**Mean nearest-neighbour distance and density of crystals of three elements**

Below are mean nearest-neighbour distance and density for 10 crystals of three elements. These are calculated values, obtained with MS2 in GPAW 26.7.0.

| crystal | mean nearest-neighbour distance (Å) | density (g/cm³) |
|---|---|---|
| Li2GaAu (F-43m) | 2.6646 | 8.0 |
| Hg2TeSe (R3m) | 2.7080 | 7.9 |
| SrPbO3 (cubic perovskite) | 2.2903 | 7.5 |
| CdPbS2 (P-4m2) | 2.6313 | 5.3 |
| GaBN2 (R3m) | 1.6533 | 5.1 |
| CdZnS2 (P-4m2) | 2.3977 | 4.5 |
| KZnF3 (cubic perovskite) | 2.2008 | 4.0 |
| AlGa3P4 (P-43m) | 2.3710 | 3.6 |
| NbSF2 (P4/mmm) | 2.1115 | 3.5 |
| NaLi3H4 (Pm-3m) | 2.1208 | 1.0 |

Crystals with a higher density mostly have a larger mean nearest-neighbour distance as well. The tendency does not hold for GaBN2 and AlGa3P4. Here GaBN2 has the higher density, 5.1 g/cm³ against 3.6 g/cm³, but a smaller mean nearest-neighbour distance, 1.6533 Å against 2.3710 Å. The mean nearest-neighbour distance ranges from 1.6533 Å for GaBN2 to 2.7080 Å for Hg2TeSe.